## Point defects in crystals that contain arsenic: change in volume per atom and distance to the site's neighbours

Below are the change in volume per atom and distance to the site's neighbours of 11 point defects in crystals that contain arsenic. All values were calculated with MACE-MPA-0 using MACE.

| crystal | crystal structure | defect | change in volume (%) | mean distance to neighbours (Å) |
|---|---|---|---|---|
| TaAs | WC type | 12.5% C, +1.5% biaxial strain in the (0001) plane | −2.72 | 2.3757 |
| BaFe2As2 | I4/mmm | 25% P | −1.97 | 2.1931 |
| Al3Ga3AsP5 | P1 | Be-doped, cell of 36 atoms | −1.33 | 2.2347 |
| GaInAs2 | R3m | 14.3% Zn, −1% biaxial strain in the (0001) plane | −0.94 | 2.4503 |
| AlGa3In2As6 | P3m1 | 11.1% Si | −0.65 | 2.4489 |
| ZrCuSiAs | P4/nmm | 12.5% Hf | −0.19 | 2.7660 |
| Fe2As | P4/nmm | 12.5% Ge | −0.09 | 2.4890 |
| Cu3AsS4 | Pmn2_1 | Pd-doped, cell of 32 atoms | 0.92 | 2.4008 |
| AlInAs2 | P-4m2 | Sn-doped, cell of 32 atoms | 1.56 | 2.7097 |
| Ga3SbAs2 | P3m1 | 16.7% Sn | 4.44 | 2.8265 |
| Al5InAs6 | P-3m1 | 20% Pb | 8.28 | 3.2119 |

The largest distance to the site's neighbours in the table belongs to Al5InAs6 with 20% Pb (3.2119 Å), the smallest to BaFe2As2 with 25% P (2.1931 Å). Crystals with a larger change in volume per atom mostly have a larger distance to the site's neighbours as well. Compared with GaInAs2 with 14.3% Zn, Pd-doped Cu3AsS4 has the larger change in volume per atom (0.92 % against −0.94 %), yet its distance to the site's neighbours, at 2.4008 Å against 2.4503 Å, is smaller.